Crystals of space group R3m: computed density, volume per atom and formation energy

Listed are 6 crystals of space group R3m with their density, volume per atom and formation energy, all calculated with PET-OMAD-S as implemented in UPET 0.3.1.

| crystal | density (g/cm³) | volume per atom (Å³) | formation energy (eV/atom) |
|---|---|---|---|
| Ga7As3P4 | 4.68 | 21.18 | −0.356 |
| GaBP2 | 3.80 | 15.55 | −0.175 |
| ZrTaC2 | 8.27 | 14.87 | −0.179 |
| AgPtRh3 | 14.15 | 14.35 | 0.096 |
| B3Sb2N5 | 5.84 | 9.83 | −0.021 |
| AlBN2 | 3.33 | 8.20 | −1.057 |

As a rule, though not strictly, densities and formation energies rise together in this table. Compare Ga7As3P4 with GaBP2: the density is 4.68 g/cm³ against 3.80 g/cm³, while the formation energy is −0.356 eV/atom against −0.175 eV/atom, so the formation energy of Ga7As3P4 is lower despite its higher density. The mean density is 4.32 g/cm³ for the 3 crystals that contain boron and 9.03 g/cm³ for all others. The density ranges from 3.33 g/cm³ for AlBN2 to 14.15 g/cm³ for AgPtRh3.